Listed here are the minimum direct gaps of 11 crystals that contain oxygen, as obtained from PW91 calculations run in FLEUR. The crystal structures had been relaxed with PBE before these calculations. Unlike the other columns, the mean atomic mass is taken from the formula, not from the calculations.

| crystal | minimum direct gap (eV) | mean atomic mass (u) |
|---|---|---|
| SrTiO3 (Imma) | 1.89 | 36.70 |
| Sr2HfGeO6 (Fm-3m) | 4.16 | 52.24 |
| TiO2 (Pnma) | 3.17 | 26.62 |
| Lu2O3 (P-3m1) | 3.90 | 79.59 |
| Ba2SrHf3O9 (P-3m1) | 3.82 | 69.45 |
| WMoO6 (P4/mmm) | 0.25 | 46.97 |
| BaTiO3 (Amm2) | 2.90 | 46.64 |
| SrCeO3 (P3m1) | 1.94 | 55.15 |
| AlInO3 (R3c) | 2.29 | 37.96 |
| LuNbO4 (Cmmm) | 2.38 | 55.31 |
| HfSiO4 (I4_1/amd) | 5.64 | 45.10 |

The minimum direct gap does not follow the mean atomic mass in any clear way here. Of the crystals in the table, HfSiO4 has the largest minimum direct gap (5.64 eV) and WMoO6 the smallest (0.25 eV). The mean atomic mass hardly differs between WMoO6 (46.97 u) and BaTiO3 (46.64 u), while the minimum direct gap does: 0.25 eV for WMoO6, 2.90 eV for BaTiO3. Averaged over the 3 crystals that contain hafnium, the minimum direct gap is 4.54 eV. The remaining crystals give a mean of 2.34 eV.